# Volume per atom, density and elastic constant C12 of crystals that contain indium

This table brings together 15 crystals that contain indium and reports their volume per atom, density and elastic constant C12, which we compute with vdW-DF-C09 in SIESTA 5.4.2.

```
crystal	volume per atom (Å³)	density (g/cm³)	C12 (GPa)
In3AgSb2Te2 (P-4m2)	34.65	5.697	25.8
In2Te5 (I4/m)	33.60	6.126	13.4
SrInSn (P6_3/mmc)	30.62	5.806	36.3
Ga2InSbAs2 (P3m1)	27.27	5.338	32.7
InP (wurtzite)	26.04	4.648	48.1
In2SbN (P-4m2)	24.34	6.232	95.0
In2O (Pn-3m)	22.22	6.119	42.8
InBSbP (R3m)	22.12	5.225	39.0
In4CuAg (I422)	20.79	8.396	49.9
In2PN (P-4m2)	20.58	5.539	46.4
InAg (CsCl type)	20.37	9.076	79.4
InCu2Ag (F-43m)	15.18	9.565	130.3
In2O3 (P-3m1)	12.53	7.357	165.4
ScAlIn2O6 (R3)	11.49	5.744	161.0
InBN2 (P3m1)	10.59	6.025	235.4
```

As a rule, the crystals with the larger volume per atom show the lower elastic constant C12. In2SbN and In2PN run against this trend: In2SbN has the larger volume per atom (24.34 Å³ against 20.58 Å³), yet its elastic constant C12 is higher, 95.0 GPa against 46.4 GPa. The 3 crystals that contain nitrogen have a mean elastic constant C12 of 125.6 GPa, the others one of 68.7 GPa. In2Te5 has the lowest elastic constant C12 of the set and InBN2 the highest, with 13.4 GPa and 235.4 GPa.